This table contains 6 crystals of space group P-6m2 with their degree of spin polarisation near the Fermi level, volume per atom and density, calculated with LDA in SIESTA 5.4.2.

| crystal | degree of spin polarisation (%) | volume per atom (Å³) | density (g/cm³) |
|---|---|---|---|
| VSbTe4 | 28.03 | 26.27 | 7.20 |
| VMoTe2Se2 | 18.15 | 21.67 | 7.15 |
| NbVSe4 | 16.21 | 20.08 | 6.34 |
| Co3Pt2Re3 | 23.04 | 12.86 | 18.17 |
| Co2CuAg | 68.93 | 11.90 | 10.09 |
| MnNi3 | 19.16 | 10.00 | 9.59 |

In most cases, the higher the degree of spin polarisation near the Fermi level, the higher the density. One exception: degree of spin polarisation near the Fermi level is 28.03 % for VSbTe4 and 23.04 % for Co3Pt2Re3, while density is 7.20 g/cm³ for VSbTe4 and 18.17 g/cm³ for Co3Pt2Re3, so the density of VSbTe4 is lower despite its higher degree of spin polarisation near the Fermi level. Of all entries, Co2CuAg has the highest degree of spin polarisation near the Fermi level, at 68.93 %, and NbVSe4 the lowest, at 16.21 %.